I ran PBE calculations in SIESTA for 10 crystals of three elements. The table gives their band gap and effective electron mass. The crystal structures had been relaxed beforehand with rev-vdW-DF2, a different method from the one used here. The mean atomic mass is not a result of the calculations. It follows from the formula.

| crystal | structure | band gap (eV) | mean atomic mass (u) | electron mass (mₑ) |
|---|---|---|---|---|
| W2Te3Se | Pmm2 | 0.7 | 138 | 0.507 |
| MgPbI4 | R-3m | 1.5 | 123 | 0.719 |
| HgPbS2 | R3m | 1.0 | 118 | 0.144 |
| Mo2Te3Se | Pmm2 | 0.7 | 109 | 0.637 |
| HgSnS2 | R3m | 0.5 | 96 | 0.245 |
| HfPtS4 | P2/m | 0.7 | 84 | 0.440 |
| Sn4SeS3 | Pm | 0.7 | 81 | 0.205 |
| PtSnS4 | P2/m | 0.8 | 74 | 0.584 |
| WMoO4 | P-3m1 | 0.4 | 57 | 0.644 |
| AlB2N3 | Fmm2 | 2.3 | 15 | 0.493 |

AlB2N3 comes out with the largest band gap, 2.3 eV. At the other end is WMoO4, with 0.4 eV. There is no clear link between mean atomic mass and band gap among these crystals.